**Calculated densities for crystals that contain oxygen**

The values below were calculated, not measured. They cover densities for 9 crystals that contain oxygen and were obtained with r2SCAN+D3(BJ) in the unnamed plane-wave code. The mean atomic mass was derived from the formula alone.

```json
[
  {"crystal": "MnAl2O4", "structure": "spinel", "density (g/cm³)": 4.22, "mean atomic mass (u)": 24.70},
  {"crystal": "SnO", "structure": "P4/nmm", "density (g/cm³)": 6.49, "mean atomic mass (u)": 67.35},
  {"crystal": "SiO2", "structure": "P6_422", "density (g/cm³)": 2.45, "mean atomic mass (u)": 20.03},
  {"crystal": "CaO", "structure": "rock salt", "density (g/cm³)": 3.42, "mean atomic mass (u)": 28.04},
  {"crystal": "MgO", "structure": "WC type", "density (g/cm³)": 3.52, "mean atomic mass (u)": 20.15},
  {"crystal": "BaTiO3", "structure": "R3m", "density (g/cm³)": 6.03, "mean atomic mass (u)": 46.64},
  {"crystal": "H2CO3", "structure": "Cmcm", "density (g/cm³)": 1.75, "mean atomic mass (u)": 10.34},
  {"crystal": "TiO", "structure": "NiAs type", "density (g/cm³)": 5.61, "mean atomic mass (u)": 31.93},
  {"crystal": "NiO", "structure": "rock salt", "density (g/cm³)": 6.80, "mean atomic mass (u)": 37.35}
]
```

The highest density was found for NiO, at 6.80 g/cm³. The lowest density was that of H2CO3, at 1.75 g/cm³. Where the density was higher, the mean atomic mass was mostly higher too. Against this tendency, MnAl2O4 had a higher density than CaO (4.22 g/cm³ and 3.42 g/cm³) but a lower mean atomic mass (24.70 u and 28.04 u). The lower density of CaO compared with MnAl2O4, despite its heavier atoms, came from the volume per atom: 13.61 Å³ for CaO against 9.72 Å³ for MnAl2O4. Density is mean atomic mass over volume per atom, so the extra volume outweighed the heavier atoms.